Notes on crystals of space group P4/nmm that contain antimony: volume per atom and density

We look at 8 crystals of space group P4/nmm that contain antimony in this table. The volume per atom and density were calculated with SevenNet-0, using SevenNet. The mean atomic mass is listed for comparison. It is worked out from the formula alone.

```
crystal   volume per atom (Å³)  mean atomic mass (u)  density (g/cm³)
InAuSb                   26.08                144.52            9.203
LaSbTe                   31.61                129.42            6.799
NbGeSb                   19.46                 95.77            8.172
SrCu2Sb2                 22.72                 91.65            6.698
BaZnSbF                  24.52                 85.87            5.814
LaCuSbO                  21.24                 85.05            6.651
Cu2Sb                    16.49                 82.95            8.351
Sb2POF                   17.84                 61.90            5.761
```

Compare the mean atomic mass with the volume per atom. On the whole, a higher mean atomic mass comes with a larger volume per atom. Compare NbGeSb with BaZnSbF. The mean atomic mass is 95.77 u for NbGeSb and 85.87 u for BaZnSbF. By the tendency, you would expect the opposite of what we find: the volume per atom of NbGeSb is smaller, 19.46 Å³ against 24.52 Å³. Of all crystals here, LaSbTe has the largest volume per atom: 31.61 Å³. Cu2Sb has the smallest volume per atom: 16.49 Å³.